Calculated minimum optical phonon frequency and lattice parameter a of crystals of space group Pmm2 that contain sulfur

Calculations with PBE in CP2K gave the minimum optical phonon frequency and lattice parameter a of 8 crystals of space group Pmm2 that contain sulfur, which are listed in the table.

\begin{tabular}{lrr}
\hline
crystal & min. optical phonon at Γ (cm⁻¹) & a (Å) \\
\hline
PbSnS2 & -78 & 4.193 \\
YCuSO & 71 & 3.906 \\
CaGeCS & 89 & 3.428 \\
CdGeCS & 95 & 3.401 \\
ZrMoS2 & 119 & 3.326 \\
CdHgTeS & 16 & 4.483 \\
ZnCdSeS & -91 & 4.085 \\
Sn4Te2SeS & -96 & 4.369 \\
\hline
\end{tabular}

The highest minimum optical phonon frequency in the table belonged to ZrMoS2 (119 cm⁻¹), the lowest to Sn4Te2SeS (-96 cm⁻¹). In general, the minimum optical phonon frequency was lower where the lattice parameter a was larger. CdHgTeS (lattice parameter a 4.483 Å, minimum optical phonon frequency 16 cm⁻¹) and ZnCdSeS (lattice parameter a 4.085 Å, minimum optical phonon frequency -91 cm⁻¹) did not fit: the crystal with the larger lattice parameter a had the higher minimum optical phonon frequency. The phonon frequencies were listed in the table, with imaginary frequencies given as negative values. Any such value showed that the structure was unstable in the form computed.